## Net spin moment per atom and band gap computed for crystals that contain manganese

I calculated the net spin moment per atom and band gap of 6 crystals that contain manganese with LDA, using SIESTA, and the values are collected in the table below. The structures themselves come from an earlier relaxation with PBE+D3(BJ).

| crystal | structure | net moment per atom (μB) | band gap (eV) |
|---|---|---|---|
| VMn3O8 | R-3m | 0.79 | 0.000 |
| MnBi2Te2Se2 | R-3m | 0.71 | 0.422 |
| VMn2SbTe5 | P3m1 | 1.28 | 0.000 |
| MnBi2Te2Se2 | R3m | 0.71 | 0.545 |
| Mn2FeO6 | Cmce | 0.89 | 0.000 |
| MnBi2Te4 | R-3m | 0.71 | 0.293 |

I averaged the net spin moment per atom separately: 0.71 μB for the 3 crystals that contain bismuth, and 0.99 μB for the rest. Where the band gap is larger, the net spin moment per atom is mostly smaller.